## Calculated change in volume per atom and distance to the site's neighbours of point defects in crystals that contain carbon

This table holds change in volume per atom and distance to the site's neighbours of 16 point defects in crystals that contain carbon, all worked out by calculation in UPET with PET-OMat-S.

| crystal | crystal structure | defect | change in volume (%) | mean distance to neighbours (Å) |
|---|---|---|---|---|
| C | R-3m | 1.85% P, +0.5% biaxial strain in the (111) plane | 0.90 | 1.69 |
| Ti3AlC | Pm-3m | Ge-doped, cell of 40 atoms | -0.30 | 2.94 |
| CO2 | P3_121 | B-doped, cell of 54 atoms | 1.09 | 1.47 |
| Ti3Cr3Al2C4 | P3m1 | 16.7% Nb | 1.23 | 2.23 |
| Si9GeC4 | Cm | As-doped, cell of 28 atoms | 0.85 | 2.01 |
| Si4SnC5 | R3m | Ga-doped, cell of 40 atoms | 1.12 | 2.02 |
| Hf2CN | C2/m | 12.5% O | 0.10 | 2.34 |
| Ti2C | Fd-3m | 25% S | 6.55 | 2.32 |
| TaNbC2 | P-6m2 | 5.56% P | 2.45 | 2.41 |
| Ti7TaC4 | R3m | W-doped, cell of 48 atoms | -0.54 | 2.09 |
| AlInFe6C2 | Fm-3m | 8.33% Hf | 6.47 | 2.14 |
| SiC | P6_3mc | 16.7% N | -1.62 | 1.88 |
| Hf8C5 | R-3m | 12.5% Zr | 0.48 | 2.30 |
| Cr2AlC | P6_3/mmc | 6.25% Ni | -0.08 | 2.01 |
| Nb2C | CdI2 type | 11.1% N | -0.23 | 2.20 |
| Ta3Nb3C2N4 | Pm | 8.33% O | 0.02 | 2.19 |

The change in volume per atom and the distance to the site's neighbours appear unrelated across this table. Of the crystals listed, Ge-doped Ti3AlC has the largest distance to the site's neighbours (2.94 Å). The smallest belongs to B-doped CO2 (1.47 Å).